For 15 sheets that contain bismuth, I calculated band gap and mean nearest-neighbour distance with PBE in VASP 6.6.1, and the table collects them.

| crystal | band gap (eV) | mean nearest-neighbour distance (Å) |
|---|---|---|
| InBiS3 | 1.746 | 2.58 |
| BiSbI5Br | 2.327 | 2.99 |
| Sc2Bi2TeSe3S2 | 0.958 | 2.72 |
| Bi4Te5S | 0.968 | 3.01 |
| ZrSnBi2Br2 | 0.000 | 2.92 |
| In2Bi2TeSe3S2 | 1.274 | 2.70 |
| InBi3Te3Se3 | 0.748 | 2.90 |
| Bi3AsTe3Se3 | 0.652 | 2.86 |
| ScSnBiTe4 | 0.760 | 3.04 |
| GeSnBi4S8 | 0.000 | 2.72 |
| Bi2Sb2Se5S | 0.581 | 2.85 |
| MnGaBiTe4 | 0.000 | 2.87 |
| Bi2S2O | 1.016 | 2.52 |
| ZrTiBi2Br2 | 0.000 | 2.79 |
| BiBr3 | 2.992 | 2.90 |

For Bi2S2O the mean nearest-neighbour distance is 2.52 Å, the smallest in the set, whereas ScSnBiTe4 reaches 3.04 Å, the largest. Comparing mean nearest-neighbour distance with band gap across the table, I don't see a clear pattern. Between ZrSnBi2Br2 and BiBr3 there is little difference in mean nearest-neighbour distance (2.92 Å vs. 2.90 Å), but a clear one in band gap (0.000 eV vs. 2.992 eV).